# Maximum shift of a host atom, outward shift of the neighbours and defect formation energy in a set of point defects in crystals that contain aluminium

The table below lists the maximum shift of a host atom, outward shift of the neighbours and defect formation energy of 12 point defects in crystals that contain aluminium, as calculated with PBEsol in VASP.

| crystal | crystal structure | defect | max. shift of a host atom (Å) | mean outward shift of neighbours (Å) | defect formation energy (eV) |
|---|---|---|---|---|---|
| Al2GaInP4 | P3m1 | In-on-P antisite (next to 3 Ga and 1 In), cell of 32 atoms | 0.25 | 0.18 | 2.396 |
| MgAlInO4 | R3m | In-on-Al antisite, cell of 28 atoms | 0.20 | 0.18 | 4.255 |
| Ti2AlC | P6_3/mmc | Ti-on-Al antisite, cell of 32 atoms | 0.03 | 0.00 | 1.286 |
| Al4Co2NiIr | Pmm2 | Co-on-Ni antisite, cell of 32 atoms | 0.02 | −0.02 | 0.067 |
| MgAl2 | cubic Laves | Mg vacancy, cell of 47 atoms | 0.07 | −0.02 | 1.361 |
| TiNbAl2Ru4 | P4/mmm | Ti-on-Al antisite (site 2 of 2), cell of 32 atoms | 0.04 | −0.02 | −0.107 |
| ScAl2P3 | P-6m2 | Al-on-Sc antisite, cell of 24 atoms | 0.03 | −0.03 | 2.828 |
| Al5Ag2 | R-3m | Al vacancy (site 2 of 3), cell of 27 atoms | 0.09 | −0.03 | 0.706 |
| Al2GaN3 | P3m1 | Al-on-Ga antisite (site 1 of 2), cell of 48 atoms | 0.05 | −0.04 | −1.815 |
| Al3Ga2Sb2As3 | R3m | Al-on-Sb antisite (next to 3 Al and 1 Ga), cell of 30 atoms | 0.14 | −0.10 | 1.895 |
| AlInSbP | Pmm2 | Al-on-In antisite, cell of 32 atoms | 0.13 | −0.13 | −0.361 |
| Al2GaAs3 | P3m1 | Al vacancy (site 2 of 2), cell of 23 atoms | 0.25 | −0.20 | 3.668 |

The outward shift of the neighbours and the defect formation energy show no evident connection across these crystals. Those 3 crystals in the table that contain indium average 0.08 Å in outward shift of the neighbours, while the others average −0.05 Å.